Calculated values of minimum direct gap and mean nearest-neighbour distance for 9 crystals that contain tellurium are collected in the table. The calculations used rVV10 in the unnamed code.

| crystal | structure | minimum direct gap (eV) | mean nearest-neighbour distance (Å) |
|---|---|---|---|
| W2TeSe3 | P-3m1 | 1.2 | 2.610 |
| W2Mo2TeSe7 | Cm | 1.1 | 2.585 |
| Pb4TeSeSO | Pm | 0.9 | 2.681 |
| WMoTe4 | Pmmn | 0.8 | 2.766 |
| Mo2TeS3 | P3m1 | 0.7 | 2.498 |
| AsTeS2 | P1 | 0.6 | 2.360 |
| Ge4TeSeSO | Pm | 0.5 | 2.374 |
| SiBiTe3 | R-3 | 0.4 | 2.651 |
| Sn3Pb3Te3SeS2 | Cm | 0.3 | 3.007 |

Comparing the minimum direct gap with the mean nearest-neighbour distance row by row gives no clear pattern. The mean nearest-neighbour distance is largest for Sn3Pb3Te3SeS2 (3.007 Å) and smallest for AsTeS2 (2.360 Å).